# Calculated mean nearest-neighbour distance and density of states near the Fermi level for crystals of space group P3m1

We calculated the mean nearest-neighbour distance and density of states near the Fermi level of 14 crystals of space group P3m1 with rVV10, using the unnamed plane-wave code, and collected the results in the table below. Unlike the other columns, the mean atomic mass was derived from the formula rather than calculated.

```
crystal	mean nearest-neighbour distance (Å)	DOS within 0.2 eV of the Fermi level (states/eV per atom)	mean atomic mass (u)
V3GeSnC3	2.083	0.690	47.52
V2TeSe2S	2.511	0.609	69.91
HfMoTe2Se2	2.710	0.381	114.60
ZrWSe4	2.654	0.363	98.49
HfC	2.066	0.361	95.25
Ti2MoSe2S4	2.471	0.343	53.10
HfWSe4	2.644	0.323	113.04
AlBCS	1.993	0.287	20.47
GeSn4C3	2.284	0.231	72.94
GeSnPb3C3	2.356	0.226	106.12
Hf2Te3Se	2.866	0.224	136.46
Si5GeC4	1.956	0.180	26.11
Si2SnC3	1.897	0.154	35.15
Si3Ge2Sn2C3	2.135	0.152	50.30
```

The largest mean nearest-neighbour distance in the table was found for Hf2Te3Se, at 2.866 Å, and the smallest for Si2SnC3, at 1.897 Å. The mean nearest-neighbour distance tended to rise with the mean atomic mass. The comparison of HfC with Ti2MoSe2S4 ran counter to this: a mean atomic mass of 95.25 u against 53.10 u came with a mean nearest-neighbour distance of 2.066 Å against 2.471 Å, so the mean nearest-neighbour distance of HfC was smaller. A further exception was found for GeSnPb3C3 and V2TeSe2S: GeSnPb3C3 had the higher mean atomic mass (106.12 u against 69.91 u), yet its mean nearest-neighbour distance of 2.356 Å was smaller than the 2.511 Å of V2TeSe2S.